**Calculated Fermi velocity, volume per atom, density and density of states near the Fermi level for crystals that contain antimony**

The following table gives calculated Fermi velocity, volume per atom, density and density of states near the Fermi level for 9 crystals that contain antimony. The calculations used r2SCAN and were carried out with VASP.

| crystal | structure | mean Fermi velocity (×10⁵ m/s) | volume per atom (Å³) | density (g/cm³) | DOS within 0.2 eV of the Fermi level (states/eV per atom) |
|---|---|---|---|---|---|
| TiSb | P6_3/mmc | 2.115 | 26.77 | 5.261 | 1.35 |
| TiSb | rock salt | 3.619 | 21.83 | 6.452 | 1.04 |
| CoSb | NiAs type | 5.455 | 16.50 | 9.093 | 0.60 |
| In2SbP | P4/mmm | 7.227 | 24.75 | 6.413 | 0.57 |
| SbO2 | fluorite | 3.896 | 11.95 | 7.125 | 0.46 |
| SiSb | P6/mmm | 14.055 | 22.62 | 5.501 | 0.46 |
| MgPtSb | half-Heusler | 8.494 | 20.71 | 9.116 | 0.39 |
| InNiSb | half-Heusler | 7.481 | 20.08 | 8.139 | 0.34 |
| Cu3Sb | Fm-3m | 6.509 | 14.70 | 8.819 | 0.28 |

In general, a higher density of states near the Fermi level is accompanied by a lower Fermi velocity, with some exceptions. SiSb and Cu3Sb run against the tendency: with a density of states near the Fermi level of 0.46 states/eV per atom against 0.28 states/eV per atom, SiSb has the higher density of states near the Fermi level, whereas its Fermi velocity, 14.055 ×10⁵ m/s against 6.509 ×10⁵ m/s, is higher. Within the table, the density of states near the Fermi level is highest for TiSb (P6_3/mmc), at 1.35 states/eV per atom, and lowest for Cu3Sb, at 0.28 states/eV per atom.